### Calculated Fermi velocities of crystals that contain niobium

For 10 crystals that contain niobium, the Fermi velocities given below were calculated with PBEsol using CP2K. A relaxation with r2SCAN preceded these calculations and supplied the crystal structures. Unlike the other columns, the mean atomic mass derives from the formula rather than from the calculations.

| crystal | structure | mean Fermi velocity (×10⁵ m/s) | mean atomic mass (u) |
|---|---|---|---|
| NbCrN2 | P-6m2 | 2.175 | 43.2 |
| TiNbN2 | P-6m2 | 2.441 | 42.2 |
| NbCo | WC type | 2.820 | 75.9 |
| TiNbRu2 | Heusler | 3.079 | 85.7 |
| NbSiC2 | R3m | 3.422 | 36.3 |
| TiNbSiGe | Cmm2 | 4.037 | 60.4 |
| NbRh | Pmma | 4.074 | 97.9 |
| NbRu | Cmmm | 4.107 | 97.0 |
| NbRh | P4/mmm | 6.182 | 97.9 |
| NbWMo | Fmm2 | 8.020 | 124.2 |

NbWMo shows the highest Fermi velocity in the table (8.020 ×10⁵ m/s), while NbCrN2 shows the lowest Fermi velocity (2.175 ×10⁵ m/s). Crystals with a higher Fermi velocity generally have a higher mean atomic mass as well.

One departure from the trend concerns NbSiC2 and NbCrN2. The Fermi velocity is 3.422 ×10⁵ m/s for NbSiC2 and 2.175 ×10⁵ m/s for NbCrN2, while the mean atomic mass is 36.3 u and 43.2 u respectively, so the mean atomic mass of NbSiC2 is lower. Another counterexample is TiNbSiGe, whose Fermi velocity is higher than that of TiNbRu2 (4.037 ×10⁵ m/s against 3.079 ×10⁵ m/s), while its mean atomic mass, at 60.4 u, is lower than the 85.7 u of TiNbRu2. TiNbSiGe and NbRh (Pmma) have nearly the same Fermi velocity (4.037 ×10⁵ m/s and 4.074 ×10⁵ m/s) but clearly different values of the mean atomic mass, at 60.4 u and 97.9 u.